## Calculated outward shift of the neighbours, defect formation energy and maximum shift of a host atom of point defects in crystals that contain phosphorus

The 9 point defects in crystals that contain phosphorus in the table below are compared by their outward shift of the neighbours, defect formation energy and maximum shift of a host atom, which were computed with VASP at the PBE level.

```
crystal	crystal structure	defect	mean outward shift of neighbours (Å)	defect formation energy (eV)	max. shift of a host atom (Å)
AlGa4P5	Cm	P vacancy (site 4 of 5), cell of 29 atoms	-0.151	3.5	0.43
ZnSnAsP	R3m	Zn-on-Sn antisite, cell of 28 atoms	-0.142	0.1	0.22
Ga2PN	P3m1	N vacancy, cell of 35 atoms	-0.024	1.5	0.70
AlGa5As2P4	P3m1	Ga-on-P antisite (site 4 of 4), cell of 36 atoms	0.075	1.4	0.09
SbP	–	Sb vacancy, sheet, cell of 31 atoms	0.085	0.8	0.67
Al5AsP4	R3m	P vacancy (site 1 of 4), cell of 29 atoms	-0.220	4.1	0.47
Al2GaIn2P5	Cm	In-on-Al antisite (site 1 of 2), cell of 30 atoms	0.148	0.8	0.15
AlGa2P3	P3m1	Al vacancy (site 1 of 2), cell of 35 atoms	-0.069	4.9	0.15
Ga4P3N	P-43m	P-on-Ga antisite, cell of 32 atoms	0.461	1.2	0.46
```

At 0.70 Å, the maximum shift of a host atom of the N vacancy in Ga2PN is the largest in the table, whereas the Ga-on-P antisite in AlGa5As2P4 has the smallest maximum shift of a host atom, with 0.09 Å. The maximum shift of a host atom does not follow the outward shift of the neighbours in any obvious pattern across this set of crystals. Taking only the 5 crystals that contain aluminium, the mean maximum shift of a host atom is 0.26 Å, while for the remaining crystals it is 0.51 Å. Only neutral defects are considered, and their energies are relative to the pure elements with which atoms are exchanged.